## Density, mean nearest-neighbour distance and effective electron mass of crystals that contain sulfur

Using SIESTA with vdW-DF-C09, I obtained density, mean nearest-neighbour distance and effective electron mass for 12 crystals that contain sulfur. These are listed in the table. Unlike the other values, the mean atomic mass follows from the formula alone.

```
crystal            density (g/cm³)  mean nearest-neighbour distance (Å)  electron mass (mₑ)  mean atomic mass (u)
BiSCl (Pnma)                  6.15                                2.779                0.99                    92
MoSeS (P-6m2)                 6.10                                2.479                0.65                    69
BaNa2SiS4 (I-42m)             2.93                                2.432                0.48                    42
ZrHfS4 (P-4m2)                5.49                                2.531                0.48                    66
Mg4CdS5 (I-4m2)               2.62                                2.469                0.25                    37
SbSeS (C2/m)                  5.25                                2.514                0.24                    78
BiSeS (C2/m)                  7.02                                2.602                0.24                   107
InSb3S6 (R3m)                 4.78                                2.700                0.22                    67
Mg2Zn4Te3S3 (Cm)              4.39                                2.436                0.18                    66
AgGaS2 (I-42d)                4.66                                2.365                0.14                    60
Sn4Se3S (Pm)                  5.96                                2.761                0.14                    93
CdS (P6_3mc)                  4.79                                2.534                0.12                    72
```

In most cases I see a higher mean atomic mass go along with a larger mean nearest-neighbour distance. An exception is InSb3S6: its mean nearest-neighbour distance (2.700 Å) is larger than that of SbSeS (2.514 Å), yet its mean atomic mass (67 u) is lower than that of SbSeS (78 u). Likewise, BiSCl does not follow the tendency when compared with BiSeS. With 2.779 Å it has the larger mean nearest-neighbour distance (against 2.602 Å for BiSeS), while its mean atomic mass is lower than that of BiSeS, at 92 u versus 107 u. With mean nearest-neighbour distances of 2.479 Å and 2.469 Å, MoSeS and Mg4CdS5 are nearly alike in this respect, but not in mean atomic mass, which is 69 u and 37 u. I find the largest mean nearest-neighbour distance for BiSCl (2.779 Å) and the smallest for AgGaS2 (2.365 Å).